### Table of shear modulus, Poisson's ratio and bulk modulus for crystals that contain aluminium

Here are 12 crystals that contain aluminium. The shear modulus, Poisson's ratio and bulk modulus in each row come from PBEsol calculations run in VASP.

| crystal | shear modulus (GPa) | Poisson's ratio | bulk modulus (GPa) |
|---|---|---|---|
| TiNbAl4 (Amm2) | 87 | 0.22 | 126.21 |
| AlMoB (Cmcm) | 150 | 0.22 | 220.91 |
| Al2B2P3N (Fmm2) | 81 | 0.26 | 138.44 |
| ScAlIn2N4 (R-3m) | 117 | 0.26 | 203.62 |
| Al2GaInSb4 (I-42m) | 27 | 0.27 | 50.69 |
| AlGaIn2As3P (Cm) | 35 | 0.28 | 66.05 |
| AlGa2In2As5 (R3m) | 32 | 0.28 | 62.81 |
| Al2In2As3P (Pmm2) | 34 | 0.28 | 66.71 |
| AlRu4Si3 (Im-3m) | 124 | 0.30 | 266.08 |
| AlCuIr (Pmmm) | 62 | 0.33 | 158.93 |
| AlInAg2Te4 (I-4) | 16 | 0.35 | 47.07 |
| TiAlAgIr (F-43m) | 43 | 0.39 | 185.62 |

The bulk modulus ranges from 47.07 GPa for AlInAg2Te4 up to 266.08 GPa for AlRu4Si3. Crystals with a higher shear modulus mostly have a higher bulk modulus too. TiAlAgIr and TiNbAl4 are one counterexample. The shear modulus of TiNbAl4 (87 GPa) is higher than that of TiAlAgIr (43 GPa), but the bulk modulus of TiNbAl4 (126.21 GPa) is lower than that of TiAlAgIr (185.62 GPa). The 6 crystals that contain indium have a mean bulk modulus of 82.83 GPa. The others average 182.70 GPa.